Surface energy and mean nearest-neighbour distance for a set of films that contain zirconium

I ran MACE-MPA-0 calculations in MACE 0.3.16 for 16 films that contain zirconium, and the table below gives the surface energy and mean nearest-neighbour distance that came out of them.

```
crystal         crystal structure    film  surface energy (J/m²)  mean nearest-neighbour distance (Å)
ZrSiN2O(010)                   Cc   5.7 Å                   1.37                                1.722
Sr2ZrTiO6(100)               I4/m   5.6 Å                   0.76                                2.026
ZrTiN2(110)                P4/mmm   4.4 Å                   1.38                                2.148
Zr2HfTiN2(010)               Amm2   7.6 Å                   2.03                                2.160
Zr2NbMoC4(010)               C2/m   8.0 Å                   2.69                                2.163
ZrN(001)                rock salt   4.6 Å                   1.34                                2.200
Zr2NiP(010)                P2_1/m   7.3 Å                   1.88                                2.480
ZrPtSi2(100)               Pmn2_1   8.1 Å                   1.21                                2.525
Zr2InNi2(100)              P4/mbm   3.6 Å                   1.74                                2.545
ZrPtGe2(100)               Pmn2_1   8.2 Å                   1.24                                2.600
ZrOs2(10-10)             P6_3/mmc   4.5 Å                   2.51                                2.626
LiZrNbCu(010)                Pmm2  10.9 Å                   1.21                                2.640
Zr2Ni(101)                 I4/mcm  10.0 Å                   1.73                                2.651
ZrGe(001)                    Pnma  10.8 Å                   1.46                                2.734
ZrAgGe(001)                I4/mmm  21.5 Å                   1.42                                2.765
ZrNb3(010)                   Cmmm   9.6 Å                   1.72                                2.800
```

In this set of crystals, knowing the mean nearest-neighbour distance tells you little about the surface energy.